Calculations with r2SCAN in the unnamed code yield the mean nearest-neighbour distance, density and formation energy for 12 crystals of three elements. These values make up the table.

| crystal | structure | mean nearest-neighbour distance (Å) | density (g/cm³) | formation energy (eV/atom) |
|---|---|---|---|---|
| Ni3Pd3C2 | C2 | 1.94 | 9.5 | 0.140 |
| Ru4SiGe | Pmn2_1 | 2.47 | 10.5 | -0.236 |
| TiPdGe | P-62m | 2.56 | 8.1 | -0.714 |
| Sc3AlN4 | R-3m | 2.18 | 4.3 | -1.948 |
| SrHgO2 | Pnma | 2.29 | 8.4 | -1.702 |
| CsSe2O6 | Fd-3m | 1.99 | 5.5 | -0.726 |
| Al5CoPd3 | Imm2 | 2.50 | 6.8 | -0.595 |
| CoAuSn4 | P4/mmm | 2.73 | 9.1 | 0.016 |
| In2SeS | P4/nmm | 2.79 | 5.9 | -0.547 |
| TaMoC2 | P-6 | 2.11 | 10.8 | -0.060 |
| CuAu5Sn6 | P-3m1 | 2.77 | 11.0 | -0.120 |
| Sr2Ti2O5 | P4/mmm | 2.12 | 5.0 | -3.181 |

At 0.140 eV/atom, the formation energy of Ni3Pd3C2 is the highest in the table. At the other end stands Sr2Ti2O5, with -3.181 eV/atom. On the whole, the crystals with the higher density are also those with the higher formation energy.

One exception is SrHgO2. Its density of 8.4 g/cm³ exceeds the 5.9 g/cm³ of In2SeS, but its formation energy (-1.702 eV/atom) is lower than that of In2SeS (-0.547 eV/atom). Averaged over the 3 crystals that contain oxygen, the formation energy is -1.870 eV/atom. For the remaining crystals the mean is -0.452 eV/atom.